This table holds calculated values, not measured ones: the density, volume per atom and band gap of 8 crystals of space group P-1, obtained with PBE in VASP 6.6.1. Unlike the other columns, the mean atomic mass follows from the formula alone. Band gaps calculated with PBE are usually smaller than measured ones. Not all of these crystals are known to be makeable, and calculations of this kind cannot settle that. Some exist only on paper.

```
crystal         density (g/cm³)  mean atomic mass (u)  volume per atom (Å³)  band gap (eV)
Y5Al3O12                   5.19                  35.9                  11.5           5.19
Ba2Sr2Zr3HfO12             6.23                  54.7                  14.6           3.48
ScAlBr4Cl2                 3.60                  57.8                  26.6           2.13
V4AgBiO12                  4.20                  39.6                  15.7           1.50
NaLiAg8Cl10                4.76                  62.4                  21.7           1.39
ScInN2                     6.33                  46.9                  12.3           1.22
Ag2CO3                     5.19                  46.0                  14.7           1.09
YSc4Al4InN10               4.83                  31.6                  10.9           1.00
```

The band gap ranges from 1.00 eV for YSc4Al4InN10 to 5.19 eV for Y5Al3O12. There is no clear tendency linking the mean atomic masses and the band gaps of these crystals.